The 10 crystals that contain tantalum in the table below are compared by their density, volume per atom and Fermi velocity. Every entry is a calculated value, obtained with PBE as implemented in VASP.

```
crystal,structure,density (g/cm³),volume per atom (Å³),mean Fermi velocity (×10⁵ m/s)
TaCrN2,P-3m1,11.1,9.77,2.8
TaNbCN,Cm,11.1,11.24,3.3
TaNi2Si,P4mm,10.5,12.89,3.5
TaNi2,I4/mmm,12.4,13.26,4.1
TaAlCoCu,P4mm,10.2,13.50,3.5
TaNbSiC,P4/mmm,9.2,14.20,6.0
TiTaRu2,P-6m2,11.5,15.57,3.4
TaWSi2,R-3m,10.6,16.46,4.5
TaWMo,Fmm2,15.3,16.64,7.5
Ta3Ag,Cu3Au type,15.0,17.99,3.6
```

Read row by row, the table suggests that the volume per atom mostly follows the Fermi velocity upward. The trend fails for TaNi2 against TiTaRu2: TaNi2 leads in Fermi velocity (4.1 ×10⁵ m/s against 3.4 ×10⁵ m/s), but its volume per atom is smaller (13.26 Å³ against 15.57 Å³). The spread in volume per atom is bounded by TaCrN2, at 9.77 Å³, and Ta3Ag, at 17.99 Å³.